Sheets that contain hafnium: computed ionisation energy and band gap

Calculated values of the ionisation energy and band gap are reported for 11 sheets that contain hafnium. All calculations were performed with GPAW at the r2SCAN level.

```
crystal        ionisation energy (eV)  band gap (eV)
Hf3Te2Se3S                       5.14            0.4
ZrHf3Te2Se4S2                    5.31            0.4
Hf4TiSe10                        5.70            0.4
Hf2TiSe6                         5.73            0.4
ZrHfSe4                          5.98            0.9
Hf3TeSeS4                        6.09            1.2
HfSn2Se6                         6.23            0.7
HfPtS4                           6.44            1.2
Hf3SnSe2S6                       6.50            0.5
HfSn3Se2S6                       6.60            0.8
ZrHfSn2S8                        6.97            1.7
```

A higher ionisation energy is generally accompanied by a larger band gap, although the trend is not strict. One counterexample is found in Hf3SnSe2S6, whose ionisation energy is higher than that of ZrHfSe4 (6.50 eV against 5.98 eV) while its band gap is smaller (0.5 eV against 0.9 eV).

Averaged over the 4 crystals that contain tin, the ionisation energy amounts to 6.58 eV. The average over the rest of the table is 5.77 eV. Similar ionisation energies are obtained for HfPtS4 and Hf3SnSe2S6 (6.44 eV against 6.50 eV), whereas their band gaps are clearly distinct (1.2 eV against 0.5 eV).